Values of volume per atom, density and band gap for 8 crystals of space group C2 follow. They were calculated with LDA in Quantum ESPRESSO.

| crystal | volume per atom (Å³) | density (g/cm³) | band gap (eV) |
|---|---|---|---|
| Hf2SiGe3N8 | 11.0 | 7.74 | 2.97 |
| Si2GeO6 | 12.4 | 3.34 | 4.82 |
| Sc2AlGa2InN6 | 10.1 | 6.22 | 2.16 |
| W2MoSiGe5 | 14.3 | 11.00 | 0.00 |
| SnSiO4 | 17.3 | 3.37 | 3.12 |
| TeSe5 | 24.3 | 5.95 | 0.16 |
| Mo4As3P | 15.2 | 8.71 | 0.00 |
| Sc2AlGaIn2N6 | 10.7 | 6.50 | 2.18 |

The volume per atom does not follow the band gap in any clear way here. The mean volume per atom is 10.6 Å³ among the 3 crystals that contain nitrogen and 16.7 Å³ among the others. TeSe5 has the largest volume per atom (24.3 Å³), Sc2AlGa2InN6 the smallest volume per atom (10.1 Å³).